This memo covers 14 point defects in crystals that contain indium. For each one the table gives maximum shift of a host atom, outward shift of the neighbours and defect formation energy, as calculated with PBE in GPAW.

| crystal | crystal structure | defect | max. shift of a host atom (Å) | mean outward shift of neighbours (Å) | defect formation energy (eV) |
|---|---|---|---|---|---|
| In8As7P | R3 | As-on-In antisite (site 1 of 4), cell of 32 atoms | 0.4 | −0.095 | 0.949 |
| AlIn3N4 | P3m1 | In vacancy (site 1 of 3), cell of 31 atoms | 0.3 | 0.194 | 5.834 |
| Sc4AlInN6 | Cmmm | N vacancy (site 2 of 4), cell of 23 atoms | 0.3 | 0.029 | 1.564 |
| GaIn3As4 | P-43m | Ga vacancy, cell of 31 atoms | 0.3 | −0.258 | 3.349 |
| GaInS2 | – | S vacancy (next to 3 Ga), sheet, cell of 35 atoms | 0.2 | −0.191 | 2.976 |
| GaInSb2 | R3m | Ga-on-Sb antisite (next to 1 Ga and 3 In), cell of 28 atoms | 0.2 | −0.155 | 1.156 |
| AlInO3 | P6_3/mmc | O vacancy (4-fold site), cell of 29 atoms | 0.2 | 0.197 | 4.464 |
| AlInCu2Se4 | I-4 | In vacancy, cell of 31 atoms | 0.2 | −0.166 | 2.300 |
| Ga2InSb3 | P3m1 | Ga-on-In antisite, cell of 24 atoms | 0.1 | −0.115 | −0.159 |
| GaInCu2S4 | I-4 | Ga-on-In antisite, cell of 32 atoms | 0.1 | −0.136 | −0.274 |
| Ga5In2As7 | Cm | As-on-Ga antisite (site 3 of 5), cell of 28 atoms | 0.1 | 0.106 | 1.740 |
| InP | zinc blende | P-on-In antisite, cell of 32 atoms | 0.1 | −0.116 | 2.741 |
| AlIn3AsP3 | Pm | P-on-As antisite, cell of 32 atoms | 0.1 | −0.066 | −0.080 |
| GaInAs2 | P3m1 | As-on-In antisite (site 2 of 2), cell of 32 atoms | 0.0 | −0.013 | 1.345 |

Knowing the defect formation energy of a crystal here tells you little about its outward shift of the neighbours. For outward shift of the neighbours, the range runs from −0.258 Å for the Ga vacancy in GaIn3As4 up to 0.197 Å for the O vacancy in AlInO3.

Quick note on the defects: they are neutral, and the energies assume exchange of atoms with the pure elements.